Electron affinity and minimum direct gap for a set of films with (100) faces

The table lists electron affinity and minimum direct gap for 10 films with (100) faces. All values were obtained from PBEsol+D3 calculations in GPAW 26.7.0. Crystal structures were relaxed beforehand with PBEsol.

\begin{tabular}{lrrrr}
\hline
crystal & crystal structure & film & electron affinity (eV) & minimum direct gap (eV) \\
\hline
Ga3AsP2(100) & Imm2 & 7.8 Å & 4.1 & 1.32 \\
AlGaInN3(100) & P2\_1 & 9.8 Å & 4.1 & 1.38 \\
AlGaInAs3(100) & Imm2 & 10.3 Å & 4.4 & 0.96 \\
In2SeS(100) & Pmn2\_1 & 8.1 Å & 4.4 & 1.15 \\
Al3Sb2P(100) & Imm2 & 10.5 Å & 4.5 & 0.82 \\
Ga2O3(100) & C2/m & 17.9 Å & 4.9 & 2.22 \\
GaInO3(100) & C2/m & 19.1 Å & 5.2 & 1.65 \\
SiGeO4(100) & P-42\_1m & 8.6 Å & 5.4 & 2.97 \\
AlGaS3(100) & C2/m & 7.6 Å & 5.5 & 0.73 \\
SnO2(100) & P4\_2/mnm & 11.9 Å & 6.6 & 1.30 \\
\hline
\end{tabular}

We see no systematic dependence of minimum direct gap on electron affinity here. Minimum direct gaps range from 0.73 eV for AlGaS3(100) to 2.97 eV for SiGeO4(100).

A mean minimum direct gap of 2.04 eV is found for the 4 crystals that contain oxygen. The remaining crystals average 1.06 eV. Nearly the same electron affinity (5.4 eV, 5.5 eV) does not imply similar minimum direct gap, as SiGeO4(100) (2.97 eV) and AlGaS3(100) (0.73 eV) show.